## Results for crystals that contain potassium (minimum optical phonon frequency, band gap, shear modulus and maximum zone-centre phonon frequency without LO shift)

For this table I ran VASP with PBE on 15 crystals that contain potassium and took their minimum optical phonon frequency, band gap, shear modulus and maximum zone-centre phonon frequency without LO shift from the output.

| crystal | min. optical phonon at Γ (cm⁻¹) | band gap (eV) | shear modulus (GPa) | max. phonon at Γ, no LO shift (cm⁻¹) |
|---|---|---|---|---|
| KPb2 (cubic Laves) | 28 | 0.000 | 6.65 | 96.4 |
| KTlI2 (P-3m1) | 30 | 2.972 | 5.33 | 105.8 |
| CsKTe3 (Cmc2_1) | 28 | 0.443 | 6.04 | 147.3 |
| KInSn (half-Heusler) | 103 | 0.000 | 11.44 | 153.8 |
| K2S (antifluorite) | 124 | 2.316 | 9.71 | 156.2 |
| CsK3Cl4 (Pm-3m) | 35 | 4.597 | 7.89 | 157.4 |
| K3P (P6_3/mmc) | 59 | 0.212 | 6.06 | 164.0 |
| KHgCl3 (cubic perovskite) | -42 | 0.000 | 8.77 | 214.4 |
| KSbS2 (R-3m) | 40 | 0.957 | 23.98 | 246.8 |
| KNbAg2S4 (I-42m) | 29 | 0.906 | 6.69 | 401.4 |
| KTaAg2S4 (I-42m) | 28 | 1.256 | 6.90 | 418.5 |
| KMnS2 (C2/c) | 52 | 0.194 | 11.41 | 455.2 |
| KLaZr2O6 (P4/mmm) | -87 | 3.045 | 83.09 | 732.7 |
| KLiTa2O6 (Cmmm) | -209 | 2.201 | 105.25 | 891.3 |
| K2ZrAlBO6 (R3m) | -51 | 3.465 | 24.65 | 1091.5 |

There is a loose tendency for crystals with a higher shear modulus to have a higher maximum zone-centre phonon frequency without LO shift too. One case that goes against this is KInSn and KNbAg2S4: KInSn has the higher shear modulus of the two (11.44 GPa against 6.69 GPa), yet its maximum zone-centre phonon frequency without LO shift of 153.8 cm⁻¹ is lower than the 401.4 cm⁻¹ of KNbAg2S4. I see this again for K2S against KTaAg2S4. The values of 9.71 GPa and 6.90 GPa make K2S the one with the higher shear modulus, whereas its maximum zone-centre phonon frequency without LO shift, at 156.2 cm⁻¹, is lower than the value for KTaAg2S4, 418.5 cm⁻¹. If I take only the 3 crystals that contain oxygen, the shear modulus averages 71.00 GPa. The others average 9.24 GPa. I get the highest shear modulus for KLiTa2O6 (105.25 GPa) and the lowest shear modulus for KTlI2 (5.33 GPa). A quick word on the phonon frequencies in the table: where a value is negative, it stands for an imaginary frequency, and that tells us the structure isn't stable as it stands.